Point defects in crystals that contain manganese: calculated density of states near the Fermi level and maximum atomic spin moment

The density of states near the Fermi level and maximum atomic spin moment of 15 point defects in crystals that contain manganese are listed in the table below. All values were calculated at the r2SCAN level with the unnamed plane-wave code. The structures used here were obtained from a preceding relaxation with PBE.

| crystal | crystal structure | defect | DOS within 0.4 eV of the Fermi level (states/eV per atom) | max. spin moment of an atom (μB) |
|---|---|---|---|---|
| Mn6SnBi | P-6m2 | Mn vacancy (12-fold site), cell of 23 atoms | 0.88 | 3.52 |
| MnFe2Ge | R-3m | Mn vacancy, cell of 31 atoms | 0.85 | 3.27 |
| Ta3Mn3Sb2 | Pmm2 | Ta-on-Sb antisite (site 1 of 2), cell of 32 atoms | 0.82 | 3.36 |
| MnCo2Ni | Pmm2 | Ni-on-Co antisite (next to 6 Co, 4 Mn and 2 Ni), cell of 32 atoms | 0.79 | 3.41 |
| Mn5Pt2Re | P4/mmm | Pt vacancy (next to 12 Mn), cell of 31 atoms | 0.76 | 3.81 |
| MnPt3 | Cu3Au type | Cu-doped, cell of 32 atoms | 0.74 | 4.09 |
| MnFe6Co | P4/mmm | Pd-doped, cell of 32 atoms | 0.70 | 2.98 |
| MnFeNi | I4mm | Mn vacancy, cell of 53 atoms | 0.65 | 3.40 |
| MnFePd6 | Fm-3m | Pd vacancy, cell of 31 atoms | 0.64 | 4.20 |
| Mn2P | P-62m | Te-doped, cell of 27 atoms | 0.54 | 3.12 |
| LuMnCoSi2 | I-4m2 | Y-doped, cell of 25 atoms | 0.53 | 2.83 |
| MnAu2 | I4/mmm | Ag-doped, cell of 27 atoms | 0.33 | 4.17 |
| TiMn2B6 | R-3m | H interstitial, cell of 37 atoms | 0.29 | 2.88 |
| MnTe | NiAs type | Te vacancy, cell of 35 atoms | 0.27 | 4.32 |
| MnIn2FeO6 | P-6m2 | 12.5% Sn | 0.13 | 3.75 |

Of all entries, the Mn vacancy in Mn6SnBi shows the highest density of states near the Fermi level (0.88 states/eV per atom) and MnIn2FeO6 with 12.5% Sn the lowest (0.13 states/eV per atom). No consistent trend linking the density of states near the Fermi level to the maximum atomic spin moment can be identified from the values listed. For the Pd vacancy in MnFePd6 and Ag-doped MnAu2, the maximum atomic spin moment is practically identical, at 4.20 μB and 4.17 μB, whereas the density of states near the Fermi level differs markedly, at 0.64 states/eV per atom and 0.33 states/eV per atom.